**Band gaps across crystals of space group P-6m2, calculated values**

The table below lists the band gaps of 7 crystals of space group P-6m2, which I calculated with r2SCAN+D3(BJ) in GPAW 26.7.0. Before these calculations, all structures had been relaxed with PBE. The column with the mean atomic mass comes from the formula alone.

```
crystal,mean atomic mass (u),band gap (eV)
AlGaIn2Se6,80,0.00
Mg2TeSe,64,1.75
Mg2TeS,52,1.62
AlGaIn2S6,52,0.58
AlGaIn2O6,42,2.18
Al4AsPS3,34,0.00
Al4P2S3,30,0.00
```

I see a steady decrease of the band gap in AlGaIn2O6 2.18 eV, AlGaIn2S6 0.58 eV, AlGaIn2Se6 0.00 eV, where one element moves down its group from one crystal to the next. Mean atomic mass and band gap do not appear to be related in any obvious way here.

Whether all of these crystals can actually be made is not something these calculations show. Some of them exist only on paper.